The table lists mean nearest-neighbour distance and work function for 8 films with (10-10) faces. All values were calculated with PBEsol in the unnamed plane-wave code.

```
crystal,crystal structure,film,mean nearest-neighbour distance (Å),work function (eV)
LiC6(10-10),P6/mmm,14.9 Å,1.522,5.490
Mo3P2C(10-10),R32,9.4 Å,2.242,4.439
VP(10-10),NiAs type,13.4 Å,2.337,4.812
NiCu(10-10),R-3m,6.4 Å,2.405,4.901
Zr4S3N(10-10),–,"12 Å, N at the surface",2.468,2.964
AlCu3Sn2(10-10),–,"11 Å, Al at the surface",2.521,4.311
CuSn(10-10),NiAs type,14.3 Å,2.561,4.362
Zn5Au(10-10),P-62m,8.2 Å,2.591,4.030
```

The mean nearest-neighbour distance and the work function tend to move in opposite directions in this table. One exception is NiCu(10-10). Its mean nearest-neighbour distance of 2.405 Å exceeds the 2.242 Å of Mo3P2C(10-10). Its work function, 4.901 eV, is nevertheless larger than the 4.439 eV of Mo3P2C(10-10).